### Computed maximum atomic spin moment and gap between filled and empty levels for a set of point defects in crystals that contain tin

This table gathers calculated values of the maximum atomic spin moment and gap between filled and empty levels for 10 point defects in crystals that contain tin. All of them come from PBE calculations run in CP2K 2026.2. Before these calculations, the crystal structures had been relaxed with a different method, PBEsol.

\begin{tabular}{lrrrr}
\hline
crystal & crystal structure & defect & max. spin moment of an atom (μB) & gap between filled and empty levels (eV) \\
\hline
Ge2SnN4 & R3m & Ga-doped, cell of 28 atoms & 0.1 & 0.000 \\
Si4SnC5 & P3m1 & C interstitial, cell of 31 atoms & 0.8 & 0.263 \\
GaCo3SnS2 & R-3m & Pb-doped, cell of 28 atoms & 0.1 & 0.000 \\
HfSiSn2O8 & Cmmm & P-doped, cell of 24 atoms & 0.9 & 0.820 \\
CdCu2SnSe4 & I-42m & Sn vacancy, cell of 31 atoms & 0.0 & 0.000 \\
SnSiO4 & C222\_1 & 6.25\% P & 0.9 & 1.244 \\
Si3Ge2SnN8 & Pm & Si vacancy (site 1 of 3), cell of 27 atoms & 0.0 & 0.000 \\
GeSn3O8 & Immm & N-doped, cell of 24 atoms & 0.9 & 0.904 \\
MgCdSn2O6 & R3 & 12.5\% Al & 0.1 & 0.000 \\
SnSe2O6 & P2\_1/c & 4.17\% N & 0.9 & 1.248 \\
\hline
\end{tabular}

The two properties tend to move together: where the maximum atomic spin moment is larger, the gap between filled and empty levels is usually larger too. If the crystals that contain oxygen are taken separately, their 5 values of gap between filled and empty levels average 0.843 eV, whereas the others average 0.053 eV.